Computed shear modulus, formation energy and elastic constant C12 of crystals that contain indium

The table lists 6 crystals that contain indium with their shear modulus, formation energy and elastic constant C12, calculated with PET-MAD-S 1.6 in UPET 0.3.1.

| crystal | shear modulus (GPa) | formation energy (eV/atom) | C12 (GPa) |
|---|---|---|---|
| In2AuSb3 (P-3m1) | 8.84 | −0.0234 | 46 |
| AlIn5As2P4 (P3m1) | 29.17 | −0.2582 | 41 |
| Ga2InAg3C3 (P-62m) | 49.80 | 0.5546 | 81 |
| AlGaIn2N4 (P3m1) | 76.77 | −0.5395 | 113 |
| YInN2 (P4/nmm) | 105.06 | −0.9868 | 56 |
| Sc2Al2InN5 (R-3m) | 151.60 | −1.3893 | 130 |

Comparing any two crystals, the one with the higher formation energy usually has the lower shear modulus. Ga2InAg3C3 and In2AuSb3 go against this tendency: Ga2InAg3C3 has the higher formation energy (0.5546 eV/atom against −0.0234 eV/atom), yet its shear modulus, 49.80 GPa, is higher than that of In2AuSb3, 8.84 GPa. A mean formation energy of −0.9719 eV/atom holds for the 3 crystals that contain nitrogen, against 0.0910 eV/atom for the rest.